The band gaps of crystals that contain nitrogen

For 10 crystals that contain nitrogen we have calculated the band gaps with PBEsol+D3, using SIESTA 5.4.2, and the results are collected in the following table. All crystal structures had first been relaxed with PBE, and the calculations were then carried out on those structures. We should add that the mean atomic mass does not come from the calculations, since it is fixed by the chemical formula alone.

| crystal | mean atomic mass (u) | band gap (eV) |
|---|---|---|
| Si3N4 (Fd-3m) | 20.04 | 3.148 |
| Al10GaBN12 (P1) | 21.60 | 3.682 |
| SiGeN2O (Cm) | 28.95 | 3.346 |
| GaAlN2 (R-3m) | 31.18 | 2.047 |
| Al2Ga2P3N (C2) | 37.54 | 0.888 |
| Al2Ga2P3N (Fmm2) | 37.54 | 1.036 |
| AlGa5N6 (P31m) | 38.30 | 2.106 |
| Si2GeSn3N8 (Pm) | 42.64 | 1.048 |
| AlIn6BP6N2 (Imm2) | 58.79 | 0.000 |
| Ba6GaN5 (P6_3/mcm) | 80.31 | 0.246 |

In most cases, a crystal with a larger band gap has a lower mean atomic mass, though this should be read as a tendency rather than a strict rule. Looking closely, Si2GeSn3N8 and Al2Ga2P3N (C2) do not fit the pattern. The band gap is 1.048 eV for Si2GeSn3N8 and 0.888 eV for Al2Ga2P3N (C2), while the mean atomic mass is 42.64 u for Si2GeSn3N8 and 37.54 u for Al2Ga2P3N (C2), so the mean atomic mass of Si2GeSn3N8 is higher. If we separate out the 3 crystals that contain phosphorus, their mean band gap comes to 0.641 eV, compared with 2.232 eV for the others.